CP2K calculations at the optB88-vdW level supplied the energy above the bulk, mean nearest-neighbour distance and ionisation energy of the 9 sheets that contain hafnium collected here.

```
crystal             form  energy above the bulk (J/m²)  mean nearest-neighbour distance (Å)  ionisation energy (eV)
ZrHfSe2S2   single layer                          0.37                               2.5968                     6.1
ZrHfS4          3 layers                          0.42                               2.5546                     6.8
HfSeS           2 layers                          0.42                               2.5875                     6.1
Hf2SnS6         2 layers                          0.39                               2.5362                     6.9
Zr2HfTiSe8      2 layers                          0.40                               2.6443                     5.7
ZrHf2S6     single layer                          0.39                               2.5515                     6.8
HfS2            3 layers                          0.47                               2.5405                     6.7
Hf3Se5S     single layer                          0.37                               2.6241                     6.0
HfSe2           2 layers                          0.40                               2.6814                     5.8
```

- Where the mean nearest-neighbour distance is larger, the ionisation energy is usually lower.
- One pair that goes against it is ZrHfS4 and HfS2. Although ZrHfS4 has the larger mean nearest-neighbour distance, 2.5546 Å compared with 2.5405 Å, its ionisation energy of 6.8 eV is higher than the 6.7 eV of HfS2.
- Across the table, mean nearest-neighbour distances run from 2.5362 Å for Hf2SnS6 to 2.6814 Å for HfSe2.